### Films with (11-20) faces that contain arsenic: surface energy and mean nearest-neighbour distance

For 9 films with (11-20) faces that contain arsenic, the table gives the surface energy and mean nearest-neighbour distance as calculated in UPET at the PET-OMAD-S+D3(BJ) level.

```
crystal             crystal structure   film  surface energy (J/m²)  mean nearest-neighbour distance (Å)
Al2AsP(11-20)                     R3m  9.9 Å                   1.15                                 2.35
Ga2InAs2P(11-20)                 P3m1  8.1 Å                   0.85                                 2.41
Ga2BSbAs2(11-20)                 P3m1  5.8 Å                   1.02                                 2.26
K4ZnAs2(11-20)                   R-3m  5.7 Å                   0.40                                 2.75
Al3As2P(11-20)                   P3m1  7.9 Å                   1.11                                 2.38
GaInSbAs(11-20)                  P3m1  8.6 Å                   0.72                                 2.52
Al3Ga2As3P2(11-20)                R3m  5.9 Å                   1.11                                 2.38
AlGa2As2P(11-20)                 P3m1  7.9 Å                   1.02                                 2.38
Ga5As4P(11-20)                    R3m  7.9 Å                   0.96                                 2.39
```

The mean nearest-neighbour distance is largest for K4ZnAs2(11-20), at 2.75 Å, and smallest for Ga2BSbAs2(11-20), at 2.26 Å. The mean nearest-neighbour distance and the surface energy tend to move in opposite directions: a larger mean nearest-neighbour distance usually comes with a lower surface energy. The tendency does not hold for Al3As2P(11-20) and Ga2BSbAs2(11-20). Although Al3As2P(11-20) has a larger mean nearest-neighbour distance (2.38 Å against 2.26 Å), its surface energy of 1.11 J/m² is higher than the 1.02 J/m² of Ga2BSbAs2(11-20).